# Calculated ionisation energy and minimum direct gap for films that contain sulfur

The table lists ionisation energy and minimum direct gap for 16 films that contain sulfur. All values were calculated with PBE in GPAW 26.7.0. Before these calculations, each structure was relaxed with r2SCAN.

```
crystal         crystal structure    film  ionisation energy (eV)  minimum direct gap (eV)
K2S(111)             antifluorite   8.5 Å                   3.071                      1.9
BaS(11-20)              NiAs type   8.7 Å                   4.099                      2.1
Pb2SeS(11-20)                R-3m   4.3 Å                   4.566                      1.8
PbS(11-20)                 P6_3mc   8.2 Å                   4.600                      1.4
GeSnSeS(11-20)                R3m   4.0 Å                   4.638                      1.5
MgPbS2(010)                  Pmmn  14.2 Å                   4.671                      1.6
NaYS2(11-20)                 R-3m   9.8 Å                   4.714                      1.9
CuInS2(110)                 I-42d   9.7 Å                   5.087                      0.7
CdHgTeS(11-20)               P3m1   8.7 Å                   5.524                      1.2
CdHgS2(100)                Pca2_1   3.6 Å                   5.548                      1.4
MgS(001)                rock salt  10.4 Å                   5.564                      3.3
SnSeS(110)                   Imma  10.6 Å                   5.798                      0.6
Zn2BeSeS2(010)               Imm2  11.1 Å                   5.828                      2.7
CdS(110)              zinc blende  12.4 Å                   5.982                      1.5
ZnS(001)                 P4_2/mnm   7.6 Å                   6.191                      2.7
MgCdSeS(11-20)               P3m1   8.3 Å                   6.313                      2.3
```

No clear link between ionisation energy and minimum direct gap appears here. The 3 crystals that contain magnesium have a mean minimum direct gap of 2.4 eV. The others average 1.6 eV.